# Computed lattice parameter a and density of selected crystals of space group P-4m2 that contain germanium

The lattice parameter a and density shown for the following 9 crystals of space group P-4m2 that contain germanium were obtained by calculation, with revPBE as the method and GPAW 26.7.0 as the code.

| crystal | a (Å) | density (g/cm³) |
|---|---|---|
| TiGeO4 | 3.33 | 4.776 |
| GeSnO4 | 3.42 | 6.159 |
| ZrGeO4 | 3.47 | 5.628 |
| HfGeO4 | 3.48 | 7.831 |
| Si11Ge | 3.91 | 2.509 |
| Si3Ge | 3.94 | 3.019 |
| Si5Ge6Sn | 4.06 | 4.071 |
| SiGe2Sn | 4.19 | 4.629 |
| Ge6SnPb5 | 4.56 | 6.567 |

There is no clear connection between the lattice parameter a and the density of these crystals. In the series TiGeO4 4.776 g/cm³, ZrGeO4 5.628 g/cm³, HfGeO4 7.831 g/cm³, only one element changes, moving down its group, and the density rises at each step.